**A table of density and volume per atom for elemental crystals**

The table lists the density and volume per atom of 13 elemental crystals, calculated with PBEsol+D3 in VASP.

```
crystal,structure,density (g/cm³),volume per atom (Å³)
Ag,fcc,11.2,15.99
C,P6_3/mmc,3.6,5.59
Ag,bcc,11.0,16.27
As,Pm-3m,6.5,19.21
Zr,bcc,7.3,20.88
Cu,fcc,9.7,10.87
Mg,hcp,1.8,21.93
W,bcc,19.8,15.41
Au,fcc,19.8,16.50
Al,fcc,2.8,15.90
Ni,fcc,9.7,10.08
Pb,fcc,11.8,29.17
Os,hcp,23.1,13.68
```

No crystal in the table exceeds Os in density, at 23.1 g/cm³, and none falls below Mg, at 1.8 g/cm³. The volume per atom and the density show no clear relation in this table. Density equals the mean atomic mass divided by the volume per atom. With mass in u and volume in Å³, multiplying by 1.6605 gives the density in g/cm³.